### Minimum direct gap and ionisation energy of films that contain germanium

The table lists 8 films that contain germanium. For each one it gives the minimum direct gap and ionisation energy. All values were calculated with PBE+D3(BJ) in VASP 6.6.1. Structure relaxation was a separate step. It used another method, PBE.

```
crystal         crystal structure    film  minimum direct gap (eV)  ionisation energy (eV)
Ge2SnPb(11-20)                R3m   4.5 Å                     0.81                     4.4
GeO2(0001)                 P3_221   9.6 Å                     3.52                     8.3
SiGeO4(100)                  Cmmm  12.3 Å                     2.58                     8.0
Ge2N2O(110)                  Imm2  11.8 Å                     1.87                     6.8
ZnGeP2(110)                 I-42d   3.9 Å                     1.37                     5.7
Ge3N4(0001)                P6_3/m   6.2 Å                     1.08                     6.2
GeSnO4(001)                  P2/c   5.1 Å                     2.72                     8.5
SrCaGe(001)                  Pnma  18.4 Å                     0.17                     2.5
```

Compare the minimum direct gap and ionisation energy columns. Mostly, where the minimum direct gap is larger, the ionisation energy is higher too. Take GeO2(0001) and GeSnO4(001). The minimum direct gap of GeO2(0001) is larger (3.52 eV vs. 2.72 eV), but its ionisation energy is lower (8.3 eV vs. 8.5 eV). This goes against the trend. Group the crystals by whether they contain oxygen. The 4 that do have a mean minimum direct gap of 2.67 eV. Those that do not have a mean of 0.86 eV.